# Maximum gap near the Fermi level and maximum atomic spin moment of point defects in crystals that contain sodium

Calculated values only: maximum gap near the Fermi level and maximum atomic spin moment of 14 point defects in crystals that contain sodium, obtained with CP2K at the PBE level. Before these calculations, all structures had been relaxed using r2SCAN.

```
crystal     crystal structure                                      defect  max. gap near the Fermi level (eV)  max. spin moment of an atom (μB)
Na3LiAl4O8                 C2  Na vacancy (site 2 of 2), cell of 31 atoms                                4.04                              0.15
Na2O             antifluorite                Na vacancy, cell of 47 atoms                                2.11                              0.16
NaTi2BiO6                  R3                Bi vacancy, cell of 39 atoms                                1.59                              0.22
Na3SbO4                 P-43n                  Sn-doped, cell of 32 atoms                                2.36                              0.22
Na3VO4                  I-42m                  Zr-doped, cell of 32 atoms                                3.84                              0.23
Na3ClO                  Pm-3m                   S-doped, cell of 40 atoms                                2.32                              0.24
Na2MgC2O6                 R-3                  Cl-doped, cell of 44 atoms                                1.75                              0.58
NaReO4                 I4_1/a            H interstitial, cell of 25 atoms                                2.75                              0.67
KNa4Cl5                  R-3m                  Cd-doped, cell of 30 atoms                                3.08                              0.80
Na2MoO4                spinel                   N-doped, cell of 28 atoms                                2.67                              0.84
KNaSe            half-Heusler                  As-doped, cell of 24 atoms                                1.11                              0.89
KNaCl2                 P4/mmm                  Se-doped, cell of 32 atoms                                3.17                              0.93
K2NaAlF6                Fm-3m                  Zn-doped, cell of 40 atoms                                4.94                              1.09
Na2SeO4                  Fddd                Se vacancy, cell of 27 atoms                                2.05                              1.50
```

No clear relation between maximum gap near the Fermi level and maximum atomic spin moment shows up in this table. Averaged over the 4 crystals that contain potassium, the maximum atomic spin moment is 0.93 μB, against 0.48 μB for the rest. Of all entries, the Se vacancy in Na2SeO4 has the largest maximum atomic spin moment (1.50 μB) and the Na vacancy in Na3LiAl4O8 the smallest (0.15 μB).